Calculated density, mean nearest-neighbour distance and minimum direct gap of crystals that contain nitrogen

For 9 crystals that contain nitrogen, the density, mean nearest-neighbour distance and minimum direct gap were calculated with revPBE using Quantum ESPRESSO, and the results are given below.

| crystal | density (g/cm³) | mean nearest-neighbour distance (Å) | minimum direct gap (eV) |
|---|---|---|---|
| MgSiN2 (R-3m) | 3.8 | 2.0046 | 4.9 |
| Al2GaInN4 (P-42m) | 5.0 | 1.9672 | 1.8 |
| ScAl2N3 (P3m1) | 3.2 | 1.9433 | 3.1 |
| ScAl5N6 (R32) | 3.4 | 1.9370 | 2.8 |
| GaAlN2 (P3m1) | 4.6 | 1.9295 | 2.7 |
| MgSiN2 (I-42d) | 3.1 | 1.8553 | 3.8 |
| MgSiN2 (Pna2_1) | 3.0 | 1.8412 | 4.4 |
| WN2 (P6_3/mmc) | 12.0 | 1.6418 | 1.7 |
| MoN2 (P6_3/mmc) | 7.1 | 1.6245 | 1.2 |

The minimum direct gap and the density tend to move in opposite directions: a larger minimum direct gap usually goes with a lower density. The tendency does not hold for MgSiN2 (R-3m) and ScAl2N3. Although the minimum direct gap of MgSiN2 (R-3m), 4.9 eV, is larger than that of ScAl2N3, 3.1 eV, its density of 3.8 g/cm³ is higher than the 3.2 g/cm³ of ScAl2N3.

Of the crystals, 3 contain silicon. Their mean minimum direct gap is 4.4 eV, compared with 2.2 eV for the remainder. The largest minimum direct gap in the table belongs to MgSiN2 (R-3m), at 4.9 eV, and the smallest to MoN2, at 1.2 eV.

Measured volumes are usually slightly smaller than those from revPBE, and measured densities slightly higher.